Entries: 9 crystals that contain beryllium. For each, band gap, linear thermal expansion coefficient at 300 K and elastic constant C12 as calculated with PBEsol (VASP).

| crystal | structure | band gap (eV) | linear thermal expansion at 300 K (×10⁻⁶/K) | C12 (GPa) |
|---|---|---|---|---|
| ZrBeSi | P6_3/mmc | 0.00 | 6.8 | 69 |
| BeCu | CsCl type | 0.00 | 13.2 | 100 |
| BeCd2Se3 | I-4m2 | 1.02 | 5.9 | 32 |
| BeTe | zinc blende | 1.83 | 7.3 | 40 |
| Zn2BeSe3 | I-4m2 | 1.91 | 7.3 | 31 |
| Be4SeS3 | P-43m | 2.44 | 6.1 | 62 |
| BeSe | zinc blende | 2.46 | 6.8 | 54 |
| BeS | zinc blende | 2.91 | 5.7 | 65 |
| BeO | P4_2/mnm | 7.05 | 4.3 | 135 |

- Crystals with a larger band gap mostly have a smaller linear thermal expansion coefficient at 300 K.
- Counterexample: band gap of BeSe is larger than that of BeCd2Se3 (2.46 eV, 1.02 eV), yet the linear thermal expansion coefficient at 300 K of BeSe is larger (6.8 ×10⁻⁶/K, 5.9 ×10⁻⁶/K).
- BeCu has the largest linear thermal expansion coefficient at 300 K in the table, 13.2 ×10⁻⁶/K. BeO has the smallest, 4.3 ×10⁻⁶/K.